### A look at density and volume per atom in crystals of space group P6_3/mmc that contain titanium

Each of the 10 crystals of space group P6_3/mmc that contain titanium in this table comes with its density and volume per atom, as calculated with r2SCAN in the unnamed code.

```
crystal,density (g/cm³),volume per atom (Å³)
CsTi3,2.90,39.62
TiSi,3.06,20.59
CaTi2,3.38,22.24
Ti3AlC2,4.25,12.67
Ti3Al,4.28,16.56
Ti4AlC3,4.38,12.04
Ti3SiC2,4.51,12.00
Ti3C2,4.53,12.29
Ti3Si,4.61,15.45
Ti2O,5.07,12.19
```

There is a clear tendency here for a larger volume per atom to come with a lower density. Not every crystal fits. Ti3Si has a volume per atom of 15.45 Å³ and Ti4AlC3 one of 12.04 Å³, so the volume per atom of Ti3Si is larger. Yet the density of Ti3Si is higher: 4.61 g/cm³ against 4.38 g/cm³. Even with a larger volume per atom, Ti3Si beats Ti4AlC3 in density. Its atoms weigh 42.9 u on average, against 31.8 u for Ti4AlC3, and since density is mean atomic mass divided by volume per atom, this is the whole story.